### Calculated band gaps for crystals of two elements

The table below covers 9 crystals of two elements. The band gaps in it were calculated with PBE0, using the unnamed plane-wave code. Before these calculations, the crystal structures had already been relaxed with LDA. You get the mean atomic mass straight from the formula, so it isn't a calculated result.

| crystal | structure | band gap (eV) | mean atomic mass (u) |
|---|---|---|---|
| InSb | wurtzite | 1.218 | 118.29 |
| InAs | wurtzite | 1.216 | 94.87 |
| InP | wurtzite | 2.312 | 72.90 |
| InN | wurtzite | 1.454 | 64.41 |
| SnO2 | P4_2/mnm | 3.800 | 50.24 |
| GeO2 | P4_12_12 | 6.272 | 34.88 |
| TiO2 | Fd-3m | 5.837 | 26.62 |
| SiO2 | P4_12_12 | 8.357 | 20.03 |
| CO2 | P4_12_12 | 9.801 | 14.67 |

A crystal with a larger band gap here usually has a lower mean atomic mass, though it isn't a strict rule. If you compare InSb with InAs, it goes against the trend. InSb has the larger band gap (1.218 eV against 1.216 eV), and still its mean atomic mass (118.29 u) is higher than that of InAs (94.87 u). If we go down the group in the series InN 1.454 eV, InP 2.312 eV, InAs 1.216 eV, InSb 1.218 eV, the band gap changes direction along the way.